**Table of formation energies, crystals that contain tellurium**

Set: 8 crystals that contain tellurium. Quantities: formation energies. Source: PET-MAD-S 1.6 calculations in UPET. The mean atomic mass was not computed in these runs. It is set by the composition.

| crystal | structure | mean atomic mass (u) | formation energy (eV/atom) |
|---|---|---|---|
| GaCuTeS | Aem2 | 73.23 | -0.46 |
| AgInTe2 | P-4m2 | 119.47 | -0.37 |
| GaIn3Te2Se2 | F222 | 103.42 | -0.41 |
| Pb2Bi2Te5 | Cm | 163.37 | -0.34 |
| Zn4Te3Se | I-42m | 90.41 | -0.65 |
| ZnCd3Te4 | P-43m | 114.13 | -0.58 |
| HgPbTeSe | R3m | 153.59 | -0.31 |
| Cd5Te4S | R3m | 110.45 | -0.60 |

- A higher mean atomic mass usually goes with a higher formation energy in this table.
- Compare ZnCd3Te4 and GaIn3Te2Se2. ZnCd3Te4 has the higher mean atomic mass, 114.13 u against 103.42 u. Its formation energy, -0.58 eV/atom, is still lower than the -0.41 eV/atom of GaIn3Te2Se2.
- One more exception concerns Cd5Te4S and GaCuTeS. The mean atomic mass is 110.45 u for Cd5Te4S and 73.23 u for GaCuTeS, so it is higher for Cd5Te4S. The formation energy is -0.60 eV/atom for Cd5Te4S and -0.46 eV/atom for GaCuTeS. So Cd5Te4S has the lower formation energy here as well.
- Of all entries, HgPbTeSe shows the highest formation energy, -0.31 eV/atom. At the other end is Zn4Te3Se, with -0.65 eV/atom.